### Calculated electron affinity, band gap and ionisation energy of films with (100) faces that contain oxygen

Here we collect 8 films with (100) faces that contain oxygen. For each one the table gives the electron affinity, band gap and ionisation energy, calculated with PBE using VASP 6.6.1. Structure relaxation was done beforehand, using PBEsol.

```
crystal          crystal structure                     film  electron affinity (eV)  band gap (eV)  ionisation energy (eV)
Mg2Si2SeO5(100)                  –  12 Å, Se at the surface                   3.144            0.8                   3.936
Zr2SeO3(100)                     –  10 Å, Se at the surface                   4.972            0.7                   5.665
InHO2(100)                  Pmn2_1                    6.6 Å                   4.877            1.8                   6.693
HfTiO4(100)                      –    8 Å, O at the surface                   3.779            3.0                   6.828
HfO2(100)                   Pca2_1                    7.8 Å                   3.018            4.2                   7.170
ZrTiO4(100)                 Pmn2_1                    3.9 Å                   3.350            4.2                   7.563
CdSO4(100)                  Pmn2_1                   16.3 Å                   4.586            3.0                   7.625
NbAlO4(100)                   C2/m                   11.6 Å                   4.323            3.4                   7.686
```

On the whole, a larger band gap goes with a higher ionisation energy in this table. Expect some exceptions. An example that breaks the pattern: HfO2(100) (band gap 4.2 eV, ionisation energy 7.170 eV) and CdSO4(100) (band gap 3.0 eV, ionisation energy 7.625 eV). Although the band gap of HfO2(100) is larger, its ionisation energy is lower.